**Formation energy, elastic constant C44, elastic constant C12 and shear modulus calculated for crystals that contain vanadium**

For 11 crystals that contain vanadium, we calculated the formation energy, elastic constant C44, elastic constant C12 and shear modulus with r2SCAN, using the unnamed plane-wave code. The results are collected in the table below.

```
crystal           formation energy (eV/atom)  C44 (GPa)  C12 (GPa)  shear modulus (GPa)
TaVN (P4/nmm)                         -1.000      129.6      227.8                158.2
V2WCN2 (P3m1)                         -0.874      258.9      207.4                266.2
HfNbV2N4 (P-6m2)                      -1.297      149.2      172.3                185.6
VWGe (I4mm)                           -0.023       63.2      166.9                 79.9
V7Cu (I4/mmm)                          0.040       34.8      158.6                 46.9
V2FeW (Heusler)                        0.028       98.0      138.9                121.6
TaV3C4 (Pm-3m)                        -0.583      204.7      137.5                229.8
V2FeMo (Heusler)                      -0.043       92.0      126.0                119.3
VAg3 (P4/mmm)                          0.153       55.6       95.5                 38.1
Li2NbVO6 (R-3)                        -2.567      117.8       58.8                111.2
VSi2 (P6_222)                         -0.465      146.3       56.8                162.8
```

Crystals with a higher formation energy tend to have a lower elastic constant C44, although the trend is not strict. An example that departs from the trend is TaV3C4. Its formation energy of -0.583 eV/atom lies above the -2.567 eV/atom of Li2NbVO6, yet its elastic constant C44 is higher: 204.7 GPa against 117.8 GPa. The values of the formation energy span a range between Li2NbVO6, at -2.567 eV/atom, and VAg3, at 0.153 eV/atom. Calculations of this kind do not show whether all of these crystals can be made, and some of them exist only on paper.